The densities of 6 crystals of space group I-4m2 were calculated with PBEsol in VASP and are gathered in the table that follows. Mean atomic masses are listed for reference. They follow from the formulas rather than from the calculations.

```
crystal     mean atomic mass (u)  density (g/cm³)
ScAl2In2N5                 39.86            5.056
MgScS2I                    52.06            3.294
Mg2BiSbN4                  54.42            7.305
Al2BSb3                    71.68            4.706
MnNiSb                     78.46            7.883
AlCu2Pt                    87.29           11.260
```

The highest density in the set belongs to AlCu2Pt (11.260 g/cm³), and the lowest belongs to MgScS2I (3.294 g/cm³). On the whole, the mean atomic mass follows the density. Where the density is higher, the mean atomic mass is usually higher too.

Compare ScAl2In2N5 with MgScS2I. The former has the higher density, 5.056 g/cm³ against 3.294 g/cm³, but its mean atomic mass is lower, 39.86 u against 52.06 u. Since density is mean atomic mass over volume per atom, the larger volume per atom of MgScS2I, 26.2 Å³ compared with 13.1 Å³ in ScAl2In2N5, outweighs its heavier atoms and makes it the less dense crystal.